For 7 crystals of space group Pm that contain arsenic, the volume per atom and density were calculated with PBEsol using VASP 6.6.1, and the results are collected in the table. The mean atomic mass was taken from the chemical formula and was not calculated.

| crystal | mean atomic mass (u) | volume per atom (Å³) | density (g/cm³) |
|---|---|---|---|
| Bi2SbAs | 153.66 | 30.1 | 8.464 |
| Al5GaAs6 | 54.51 | 22.9 | 3.955 |
| Al2Ga4As3P3 | 54.21 | 21.5 | 4.194 |
| Fe6Ni2As3P | 59.02 | 11.6 | 8.461 |
| Ga2In2SbAs3 | 89.45 | 26.9 | 5.527 |
| Al5In3Sb3As2P3 | 67.96 | 25.9 | 4.349 |
| TaNbAs2O10 | 41.69 | 11.5 | 6.041 |

In this set, the volume per atom was largest for Bi2SbAs, with 30.1 Å³, and smallest for TaNbAs2O10, with 11.5 Å³. The volume per atom and the mean atomic mass mostly rose together: crystals with a larger volume per atom generally showed a higher mean atomic mass. Against this tendency, Al5GaAs6 had a larger volume per atom than Fe6Ni2As3P (22.9 Å³ against 11.6 Å³) but a mean atomic mass that was lower (54.51 u against 59.02 u). We compared the 3 crystals that contain antimony with the rest: their mean volume per atom was 27.6 Å³, compared with 16.9 Å³ for the others.